## Point defects in crystals that contain nitrogen and their distance to the site's neighbours and change in volume per atom

We consider 16 point defects in crystals that contain nitrogen. Their distance to the site's neighbours and change in volume per atom were calculated with ABINIT at the PBEsol level and are listed below.

```
crystal   crystal structure                                           defect  mean distance to neighbours (Å)  change in volume (%)
TaNbN2                P-6m2                                            25% V                            2.148                  -2.2
YScIn2N4               Pmmm                       Hf-doped, cell of 32 atoms                            2.255                  -0.8
Nb3CN2               I4/mmm                                         16.7% Ta                            2.191                   0.0
Al2InN3                P3m1                                           25% Sn                            2.085                   0.5
Sc2InN3               P-3m1                                          16.7% O                            2.379                   1.0
Si3N4                 I-43d                        C-doped, cell of 28 atoms                            1.822                   1.2
Ga2InN3              P6_3mc                                          16.7% C                            2.031                   1.6
Ge3Sn3N8                 Pm                                          12.5% C                            2.045                   2.5
YScN2                  C2/m                                            25% C                            2.405                   2.6
Hf3CN2                P-3m1                                            25% B                            2.344                   3.1
ScN                  I4/mmm  12.5% Ge, −3% biaxial strain in the (001) plane                            2.372                   4.7
Ga2AsN                P-4m2                       Sb-doped, cell of 32 atoms                            2.630                   5.7
Sc5InN6               P-3m1                                         16.7% Si                            2.810                  10.5
ZrN               rock salt                                            25% P                            2.377                  14.0
InN             zinc blende                                            25% S                            2.545                  15.2
ZrHfN2                P-6m2                                           25% Se                            2.741                  15.5
```

As the distance to the site's neighbours increases, the change in volume per atom mostly increases too. An exception is Hf-doped YScIn2N4. Its distance to the site's neighbours of 2.255 Å exceeds the 2.031 Å of Ga2InN3 with 16.7% C, but its change in volume per atom, -0.8 %, is smaller than that of Ga2InN3 with 16.7% C, 1.6 %. Sc5InN6 with 16.7% Si shows the largest distance to the site's neighbours in the table (2.810 Å), while the smallest belongs to C-doped Si3N4 (1.822 Å).